# Crystals of space group P-3m1: Grüneisen parameter and density

The table below lists the Grüneisen parameter and density of 10 crystals of space group P-3m1, calculated with PBEsol in VASP. The mean atomic mass follows from the formula alone and is not computed.

```
crystal   mean atomic mass (u)  Grüneisen parameter at 300 K  density (g/cm³)
TiTaN2                      64                         1.855           10.489
Sc3AuPt2                   120                         2.493           11.195
Sn3TeSe2                   107                         2.264            6.386
BaMg2P2                     50                         1.247            3.361
Rb2PtC2                     78                         1.264            5.035
Li2MgAg3                    60                         1.941            6.245
Be2AlRh3                    59                         1.810            8.582
Sc3AuRh2                    90                         1.960            8.674
HfTaN2                      97                         1.958           14.420
ZrTaN2                      75                         1.873           10.947
```

The Grüneisen parameter ranges from 1.247 for BaMg2P2 to 2.493 for Sc3AuPt2. A larger Grüneisen parameter mostly goes with a higher mean atomic mass in this table. Compare Li2MgAg3 and Rb2PtC2: the Grüneisen parameter is 1.941 for Li2MgAg3 and 1.264 for Rb2PtC2, so Li2MgAg3 has the larger Grüneisen parameter. Its mean atomic mass, however, is lower: 60 u against 78 u. Consider TiTaN2 1.855, ZrTaN2 1.873, HfTaN2 1.958. Only one element is exchanged, each time for the next one down the group, and the Grüneisen parameter rises every time. Although the Grüneisen parameter of Li2MgAg3 (1.941) nearly equals that of Sc3AuRh2 (1.960), the mean atomic mass differs clearly, 60 u for Li2MgAg3 and 90 u for Sc3AuRh2.